### Degree of spin polarisation near the Fermi level and volume per atom for a set of crystals that contain zinc

Calculated degree of spin polarisation near the Fermi level and volume per atom are given for 15 crystals that contain zinc, using PBEsol as implemented in GPAW 26.7.0.

| crystal | structure | degree of spin polarisation (%) | volume per atom (Å³) |
|---|---|---|---|
| MnZnTe2 | R-3m | 6.2 | 21.95 |
| MnZnSe2 | P-3m1 | 7.6 | 18.67 |
| ZnCrFeHg | P4mm | 53.3 | 14.68 |
| Mn3Zn2Au | P-3m1 | 52.6 | 14.14 |
| Mn3Zn2Au | Cmmm | 56.7 | 13.84 |
| Mn3Zn4Re | P4/mmm | 27.0 | 13.12 |
| Mn2Zn4FePt | Pmmm | 50.5 | 13.07 |
| Zn2Fe3Au | P-3m1 | 43.3 | 12.99 |
| Mn2ZnAl | P4/mmm | 46.5 | 12.77 |
| ZnCrFeNi | P4mm | 5.1 | 12.16 |
| Zn2CuO3 | I-4m2 | 51.8 | 11.64 |
| Mn6ZnSnC2 | P4/mmm | 36.7 | 11.13 |
| ZnCo3NiCu3 | P-6m2 | 52.8 | 11.09 |
| Mn3ZnC | Pm-3m | 32.9 | 10.92 |
| Mg2MnZnO4 | P4mm | 25.7 | 9.83 |

In this set, volume per atom and degree of spin polarisation near the Fermi level appear unrelated. The 3 crystals that contain gold have a mean degree of spin polarisation near the Fermi level of 50.9 %, the others 33.0 %.